Values of elastic constant C33, Poisson's ratio, basal-plane thermal expansion coefficient at 300 K and elastic constant C12 for crystals of space group P6_3/mmc

Here we look at 16 crystals of space group P6_3/mmc. For each one the table gives elastic constant C33, Poisson's ratio, basal-plane thermal expansion coefficient at 300 K and elastic constant C12, calculated with PBEsol using VASP.

\begin{tabular}{lrrrr}
\hline
crystal & C33 (GPa) & Poisson's ratio & basal-plane thermal expansion coefficient at 300 K (×10⁻⁶/K) & C12 (GPa) \\
\hline
OsB2 & 920.78 & 0.26 & 4.1 & 188.2 \\
ReB2 & 1081.36 & 0.19 & 3.7 & 173.3 \\
GaInO3 & 278.15 & 0.32 & 7.5 & 152.6 \\
YN & 302.88 & 0.33 & 4.6 & 146.5 \\
LiNbO2 & 256.34 & 0.23 & 7.7 & 119.6 \\
Ti2Sn & 268.61 & 0.28 & 8.8 & 111.2 \\
CoAgO2 & 385.52 & 0.36 & 6.9 & 109.6 \\
KNbO2 & 298.43 & 0.24 & 7.0 & 106.6 \\
GaAuO2 & 458.87 & 0.35 & 9.3 & 103.1 \\
InAuO2 & 340.60 & 0.38 & 7.0 & 81.2 \\
InCuO2 & 337.43 & 0.38 & 4.5 & 77.9 \\
HfBeSi & 252.84 & 0.18 & 6.1 & 75.6 \\
BaAgSb & 52.29 & 0.24 & 13.1 & 36.4 \\
KZnP & 52.37 & 0.21 & 7.5 & 35.1 \\
Li3P & 108.06 & 0.16 & 23.6 & 22.5 \\
K3Bi & 26.42 & 0.29 & 32.4 & 10.9 \\
\hline
\end{tabular}

For the elastic constant C12, the two ends of the range are OsB2 and K3Bi. OsB2 sits at the top with 188.2 GPa, and K3Bi sits at the bottom with 10.9 GPa. The elastic constant C33 and the elastic constant C12 tend to move together. A crystal with a higher elastic constant C33 usually has a higher elastic constant C12 as well. The tendency does not hold everywhere. Take GaAuO2 and GaInO3. The elastic constant C33 of GaAuO2 is 458.87 GPa and that of GaInO3 is 278.15 GPa, so GaAuO2 has the higher elastic constant C33. Even so, the elastic constant C12 of GaAuO2 is lower than that of GaInO3, 103.1 GPa compared with 152.6 GPa. Likewise, compare InAuO2 with LiNbO2. The elastic constant C33 is higher for InAuO2, at 340.60 GPa rather than 256.34 GPa. The elastic constant C12 does not follow this order. It is lower for InAuO2, 81.2 GPa against 119.6 GPa. It helps to look at a subset. Among the crystals, 3 contain potassium. Their mean elastic constant C12 is 50.9 GPa, against 107.5 GPa for the remaining ones.